The table below gives calculated values of the linear thermal expansion coefficient at 300 K and bulk modulus for 8 crystals that contain molybdenum. All calculations used PET-OMAD-S as implemented in UPET.

```
crystal,structure,linear thermal expansion at 300 K (×10⁻⁶/K),bulk modulus (GPa)
MoC,WC type,5,323.6
TaMo2B6,R-3m,9,286.8
NbWMo2,Heusler,5,243.7
Mo6SiGe,Pm-3,6,240.6
MoSi3C4,P3m1,2,213.3
Ba2WMoO8,I-4,14,60.0
BaMoO4,I4_1/a,14,59.8
CaMoS4,I4_1/a,17,42.0
```

There is a clear tendency for the linear thermal expansion coefficient at 300 K to be smaller in crystals whose bulk modulus is higher. For TaMo2B6 and MoSi3C4, the trend does not hold: the bulk modulus is 286.8 GPa for TaMo2B6 and 213.3 GPa for MoSi3C4, whereas the linear thermal expansion coefficient at 300 K is 9 ×10⁻⁶/K and 2 ×10⁻⁶/K, respectively, so the linear thermal expansion coefficient at 300 K of TaMo2B6 is larger. MoC shows the highest bulk modulus in the set, 323.6 GPa, and CaMoS4 the lowest, 42.0 GPa.